# Maximum atomic spin moment and gap between filled and empty levels of point defects in crystals that contain molybdenum

The table below lists the maximum atomic spin moment and gap between filled and empty levels of 10 point defects in crystals that contain molybdenum, calculated with PBE0 in VASP. The crystal structures used here had been relaxed beforehand with PBE+D3(BJ).

| crystal | crystal structure | defect | max. spin moment of an atom (μB) | gap between filled and empty levels (eV) |
|---|---|---|---|---|
| WMoTe2S2 | P-6m2 | S vacancy, cell of 23 atoms | 0.006 | 0.6 |
| Mo2Se3S | P3m1 | Fe-doped, cell of 24 atoms | 3.052 | 1.0 |
| MoTeSe | Pmma | In-doped, cell of 24 atoms | 0.294 | 0.0 |
| WMoSe4 | P-6m2 | 6.25% Cl, +0.75% biaxial strain in the (0001) plane | 0.303 | 0.0 |
| MoSeS | P3m1 | 25% V | 1.113 | 0.4 |
| WMoSeS3 | P3m1 | Fe-doped, cell of 24 atoms | 2.990 | 0.7 |
| WMoO4 | P-6m2 | 6.25% F, −1% biaxial strain in the (0001) plane | 0.252 | 0.0 |
| WMo3Se8 | Pmm2 | Fe-doped, cell of 24 atoms | 3.057 | 1.1 |
| Mo2SeS3 | P3m1 | Cl-doped, cell of 24 atoms | 0.277 | 0.0 |
| MoS2 | P6_3/mmc | Re-doped, cell of 24 atoms | 0.345 | 0.0 |

Sorting the table by gap between filled and empty levels shows the maximum atomic spin moment mostly increasing along with it. Compare the S vacancy in WMoTe2S2 and WMoSe4 with 6.25% Cl. The gap between filled and empty levels of the S vacancy in WMoTe2S2 (0.6 eV) is larger than that of WMoSe4 with 6.25% Cl (0.0 eV), but the maximum atomic spin moment of the S vacancy in WMoTe2S2 (0.006 μB) is smaller than that of WMoSe4 with 6.25% Cl (0.303 μB). Averaged over the 7 crystals that contain selenium, the maximum atomic spin moment is 1.584 μB. For the remaining crystals the mean is 0.201 μB. At the two ends of the maximum atomic spin moment range stand Fe-doped WMo3Se8, at the top with 3.057 μB, and the S vacancy in WMoTe2S2, at the bottom with 0.006 μB.